Computed surface energy and density of states near the Fermi level for films with (11-20) faces

This table covers 15 films with (11-20) faces. Its columns give the surface energy and density of states near the Fermi level, computed with r2SCAN using VASP 6.6.1.

```
crystal           crystal structure    film  surface energy (J/m²)  DOS within 0.2 eV of the Fermi level (states/eV per atom)
ScCu2N2Cl(11-20)              P-6m2   6.3 Å                  0.600                                                      0.736
ScTe(11-20)               NiAs type  14.1 Å                  0.756                                                      0.741
LaHg2(11-20)                 P6/mmm  12.5 Å                  0.919                                                      0.847
Ca2N(11-20)                    R-3m   8.9 Å                  0.944                                                      0.308
AgAu(11-20)                 WC type   4.3 Å                  1.047                                                      0.244
AlCu(11-20)                 WC type   5.5 Å                  1.281                                                      0.459
Si6GeC(11-20)                   R3m   9.2 Å                  1.366                                                      0.227
MoB2(11-20)                  P6/mmm   4.5 Å                  2.316                                                      0.565
YNbN2(11-20)               P6_3/mmc   6.3 Å                  2.385                                                      0.431
YZrN2(11-20)                   R-3m  13.2 Å                  2.596                                                      0.345
RuMo(11-20)                 WC type   4.1 Å                  2.736                                                      1.140
ZrHfTiN3(11-20)                P3m1   9.4 Å                  2.778                                                      0.380
IrRu(11-20)                    R-3m   6.7 Å                  3.131                                                      1.226
TiV2C2(11-20)                  R-3m   5.9 Å                  3.435                                                      0.553
Ti2CN(11-20)                   R-3m   4.5 Å                  3.602                                                      0.373
```

For these crystals, the density of states near the Fermi level and the surface energy show no clear link. IrRu(11-20) has the highest density of states near the Fermi level here, 1.226 states/eV per atom. Si6GeC(11-20) has the lowest, 0.227 states/eV per atom.